A survey of Poisson's ratio and bulk modulus in crystals that contain antimony

For 9 crystals that contain antimony we collect here the Poisson's ratio and bulk modulus, obtained from calculations with PET-MAD-S 1.6 in UPET.

```
crystal      structure  Poisson's ratio  bulk modulus (GPa)
In8Sb3N5            Pm            0.358                  55
Pd4Sb4TeSe3         R3            0.331                  79
GaIn2Sb2As        Imm2            0.318                  56
Cd2Sn2BiSb3         C2            0.307                  40
Ga2In2SbN3          Pm            0.305                  96
In3SbP2           P3m1            0.300                  56
Al2GaInSb4        Amm2            0.282                  47
Al8GaInSb10         Cm            0.279                  50
Al3GaSb2As2       Cmm2            0.259                  58
```

The bulk modulus is highest for Ga2In2SbN3 (96 GPa) and lowest for Cd2Sn2BiSb3 (40 GPa). In this table, the Poisson's ratio and the bulk modulus show no clear relation to each other. Although Cd2Sn2BiSb3 and Ga2In2SbN3 share nearly the same Poisson's ratio (0.307 versus 0.305), they differ clearly in bulk modulus, at 40 GPa and 96 GPa.